## Calculated band gap, electron affinity, ionisation energy and mean nearest-neighbour distance of films that contain sulfur

Listed below are the band gap, electron affinity, ionisation energy and mean nearest-neighbour distance of 13 films that contain sulfur, as obtained from calculations at the PBEsol level with VASP 6.6.1.

\begin{tabular}{lrrrrrr}
\hline
crystal & crystal structure & film & band gap (eV) & electron affinity (eV) & ionisation energy (eV) & mean nearest-neighbour distance (Å) \\
\hline
CdHgSeS(11-20) & – & 8 Å, Se at the surface & 1.3 & 4.4 & 5.7 & 2.528 \\
NaYS2(11-20) & R-3m & 3.9 Å & 3.1 & 2.5 & 5.6 & 2.597 \\
Zn2SeS(11-20) & P3m1 & 5.8 Å & 2.6 & 3.5 & 6.1 & 2.301 \\
GeS(11-20) & R3m & 9.4 Å & 0.7 & 4.0 & 4.7 & 2.380 \\
Sb2TeSeS(010) & P2\_1/m & 8.1 Å & 1.1 & 3.8 & 5.0 & 2.564 \\
SrSnS2(110) & – & 8 Å, Sn at the surface & 1.0 & 4.3 & 5.2 & 2.766 \\
SrSnS3(010) & Pnma & 3.9 Å & 2.6 & 3.9 & 6.5 & 2.487 \\
Sn2TeS(010) & Cm & 4.3 Å & 1.1 & 3.7 & 4.8 & 2.699 \\
Na2SO4(001) & Fddd & 9.3 Å & 4.8 & 2.1 & 7.0 & 1.728 \\
Mg2Zn2SeS3(11-20) & P3m1 & 9.8 Å & 2.5 & 3.4 & 5.9 & 2.344 \\
Zr3S2O4(100) & – & 8 Å, S at the surface & 1.3 & 5.2 & 6.6 & 2.125 \\
MgCd3Se3S(11-20) & R3m & 10.6 Å & 1.6 & 4.3 & 5.8 & 2.537 \\
NaLuS2(11-20) & R-3m & 7.7 Å & 2.5 & 2.6 & 5.1 & 2.606 \\
\hline
\end{tabular}

For most pairs of crystals in the table, the one with the higher ionisation energy also has the larger band gap. An exception is Zr3S2O4(100). Its ionisation energy (6.6 eV) is higher than that of NaYS2(11-20) (5.6 eV), yet its band gap, 1.3 eV, is smaller than the 3.1 eV of NaYS2(11-20). Averaged over the 3 crystals that contain sodium, the band gap is 3.5 eV. The remaining crystals average 1.6 eV. Na2SO4(001) shows the largest band gap in the set, 4.8 eV, while the smallest band gap, 0.7 eV, is found for GeS(11-20).